Calculated values only: effective electron mass and band gap of 6 crystals that contain oxygen, obtained with VASP 6.6.1 at the rSCAN level. Structures used here were first relaxed at the LDA level. Mean atomic mass follows from the chemical formula alone and is given for comparison.

| crystal | structure | mean atomic mass (u) | electron mass (mₑ) | band gap (eV) |
|---|---|---|---|---|
| La2SnPbO6 | R3 | 70.0 | 1.657 | 2.99 |
| BaZr2PbO6 | Pmm2 | 62.3 | 0.684 | 3.96 |
| La2ScAlO6 | P4/mmm | 44.6 | 0.580 | 3.41 |
| InAsO4 | Cmcm | 42.3 | 0.308 | 2.50 |
| Sc2SeO2 | I4/mmm | 40.2 | 3.237 | 1.56 |
| SiGeSn2O8 | Immm | 38.8 | 0.265 | 2.44 |

Between Sc2SeO2 (1.56 eV) and BaZr2PbO6 (3.96 eV) lies the whole spread of band gap in this table. Broadly, where the band gap is larger, the mean atomic mass is higher too. BaZr2PbO6 and La2SnPbO6 go against this: BaZr2PbO6 has the larger band gap (3.96 eV against 2.99 eV), yet its mean atomic mass is lower, 62.3 u against 70.0 u. Not all of these crystals are known to be makeable. The calculations do not tell, and some exist only on paper.